A comparison of minimum direct gaps in crystals of space group C2/m that contain sulfur

For this report, 18 crystals of space group C2/m that contain sulfur were studied. Their minimum direct gaps, as calculated with LDA in GPAW 26.7.0, are shown in the table. For the relaxation of the crystal structures, r2SCAN was used, a different method from the one behind these values. Unlike the other columns, the mean atomic mass was not calculated in the runs but simply worked out from the formula.

| crystal | mean atomic mass (u) | minimum direct gap (eV) |
|---|---|---|
| Sn2SO5 | 43.68 | 2.71 |
| Li2ScAsS4 | 32.75 | 1.78 |
| Li2YScS4 | 34.50 | 1.74 |
| Li2ScBiS4 | 49.51 | 1.71 |
| Li2ScSbS4 | 38.60 | 1.34 |
| Mg3Zn2Pb3S8 | 67.61 | 1.25 |
| Mg3Zn2Cd3S8 | 49.84 | 0.81 |
| TiPt2SnS8 | 67.77 | 0.60 |
| Pb6Te3Se2S | 151.33 | 0.47 |
| GaInS3 | 56.14 | 0.46 |
| HfSi3S8 | 43.27 | 0.39 |
| Pb4TeSe2S | 143.30 | 0.37 |
| NaSbS2 | 52.22 | 0.35 |
| Pb4SeS3 | 125.49 | 0.26 |
| Pb2SeS | 131.36 | 0.25 |
| Pb10SeS9 | 121.98 | 0.25 |
| ZrHfSn2S8 | 63.63 | 0.24 |
| Ge6Te3Se2S | 84.05 | 0.22 |

When the crystals are compared, those with a higher mean atomic mass usually show a smaller minimum direct gap, though there may be exceptions. Pb6Te3Se2S departs from this tendency: its mean atomic mass is higher than that of ZrHfSn2S8 (151.33 u against 63.63 u), yet its minimum direct gap is larger (0.47 eV against 0.24 eV).